I ran TPSS calculations in VASP 6.6.1 for 6 crystals that contain potassium. The table gives their effective hole mass and minimum direct gap. The geometries come from an earlier relaxation with r2SCAN. That is not the method behind the values here.

```
crystal   structure  hole mass (mₑ)  minimum direct gap (eV)
KYTi2O6      P4/mmm           1.381                     2.18
KScSn2O6       Amm2           1.546                     2.39
KScTi2O6       Amm2           1.607                     3.07
KYHf2O6      P4/mmm           1.554                     3.56
KScHf2O6       Amm2           1.752                     3.83
KScZr2O6       Amm2           1.803                     3.88
```

The minimum direct gap ranges from 2.18 eV for KYTi2O6 to 3.88 eV for KScZr2O6. Crystals with a larger minimum direct gap mostly have a larger effective hole mass as well. It is a tendency, not a strict rule. KYHf2O6 and KScTi2O6 go against this. KYHf2O6 has the larger minimum direct gap, 3.56 eV against 3.07 eV. Yet its effective hole mass is smaller, 1.554 mₑ against 1.607 mₑ.